# Films that contain caesium and their ionisation energy and minimum direct gap

This table contains 10 films that contain caesium. Their ionisation energy and minimum direct gap were computed with HSE06@PBE in GPAW 26.7.0. The crystal structures had previously been relaxed with r2SCAN.

| crystal | crystal structure | film | ionisation energy (eV) | minimum direct gap (eV) |
|---|---|---|---|---|
| Cs2SnBr6(111) | Fm-3m | 12.5 Å | 7.08 | 2.71 |
| CsTlICl(110) | P4mm | 3.4 Å | 5.40 | 3.59 |
| CsO(010) | Immm | 12.7 Å | 3.55 | 2.57 |
| Cs2PtC2(11-20) | P-3m1 | 8.6 Å | 2.81 | 1.62 |
| CsAuO(100) | Cmcm | 5.8 Å | 3.36 | 2.30 |
| Cs3HF2(001) | Immm | 19.2 Å | 3.65 | 3.68 |
| CsI3(001) | Pnma | 5.0 Å | 6.70 | 3.02 |
| CsGeCl3(11-20) | R3m | 3.9 Å | 6.31 | 4.35 |
| Cs4CdAsP(11-20) | R3m | 12.4 Å | 2.60 | 1.03 |
| Cs3BrCl2(10-10) | P-3m1 | 8.6 Å | 6.11 | 4.68 |

Crystals with a larger minimum direct gap tend to have a higher ionisation energy as well. One departure is seen for Cs3HF2(001), whose minimum direct gap of 3.68 eV is larger than the 2.71 eV of Cs2SnBr6(111), while its ionisation energy of 3.65 eV is lower than the 7.08 eV of Cs2SnBr6(111). The minimum direct gap ranges from 1.03 eV for Cs4CdAsP(11-20) to 4.68 eV for Cs3BrCl2(10-10). For the 3 crystals that contain chlorine, the mean minimum direct gap amounts to 4.21 eV. For all others it is 2.42 eV.